### Computed ionisation energy and band gap of films that contain oxygen

Here we list ionisation energy and band gap for 8 films that contain oxygen. The calculations used PBEsol and were run in VASP 6.6.1. Structure relaxation was done with PBE prior to the calculations listed here.

| crystal | crystal structure | film | ionisation energy (eV) | band gap (eV) |
|---|---|---|---|---|
| Mg2ZnO3(001) | Immm | 9.1 Å | 4.4 | 1.303 |
| AlPO4(001) | P2_1 | 9.0 Å | 7.9 | 3.679 |
| HfO2(001) | P2_1/c | 7.9 Å | 7.2 | 4.218 |
| Al2O3(0001) | R-3c | 6.6 Å | 6.9 | 4.912 |
| Ta2O5(100) | Cmmm | 7.7 Å | 6.5 | 2.492 |
| LiAlO2(11-20) | R-3m | 4.2 Å | 5.3 | 2.482 |
| Si2N2O(010) | Cmc2_1 | 8.3 Å | 6.6 | 2.869 |
| BaSn2PbO6(100) | I-42m | 5.8 Å | 5.0 | 1.925 |

The ionisation energy is highest for AlPO4(001) and lowest for Mg2ZnO3(001). The values are 7.9 eV and 4.4 eV. As a rule of thumb, a higher ionisation energy comes with a larger band gap in this table. Some crystals do not follow it. The trend does not hold for AlPO4(001) and Al2O3(0001). Ionisation energy: 7.9 eV for AlPO4(001), 6.9 eV for Al2O3(0001). Band gap: 3.679 eV for AlPO4(001), 4.912 eV for Al2O3(0001). So AlPO4(001) has the higher ionisation energy, but its band gap is smaller.